Crystals of space group I4_1/a that contain gold compared by density, formation energy and lattice parameter a

Below are the density, formation energy and lattice parameter a of 7 crystals of space group I4_1/a that contain gold. They come from MACE-MPA-0 calculations in MACE 0.3.16. The mean atomic mass comes from the chemical formula, not from the calculations.

| crystal | mean atomic mass (u) | density (g/cm³) | formation energy (eV/atom) | a (Å) |
|---|---|---|---|---|
| ZnAu2O4 | 75 | 9.84 | -0.53 | 5.749 |
| CaAu2O4 | 71 | 8.70 | -1.19 | 6.088 |
| Au2PbO4 | 95 | 10.81 | -0.64 | 6.295 |
| SrAu2O4 | 78 | 8.83 | -1.21 | 6.299 |
| In4Au | 131 | 8.52 | -0.12 | 6.306 |
| AuSn4 | 134 | 8.37 | -0.06 | 6.315 |
| BaAu2O4 | 85 | 8.80 | -1.20 | 6.578 |

The lattice parameter a ranges from 5.749 Å for ZnAu2O4 to 6.578 Å for BaAu2O4. Lattice parameter a and mean atomic mass mostly rise together. A larger lattice parameter a usually comes with a higher mean atomic mass. Compare BaAu2O4 with In4Au. The lattice parameter a of BaAu2O4 is larger, at 6.578 Å against 6.306 Å. But its mean atomic mass is lower, at 85 u against 131 u. Along CaAu2O4 6.088 Å, SrAu2O4 6.299 Å, BaAu2O4 6.578 Å, the lattice parameter a goes up at each step. The series differs in one element, which moves down its group.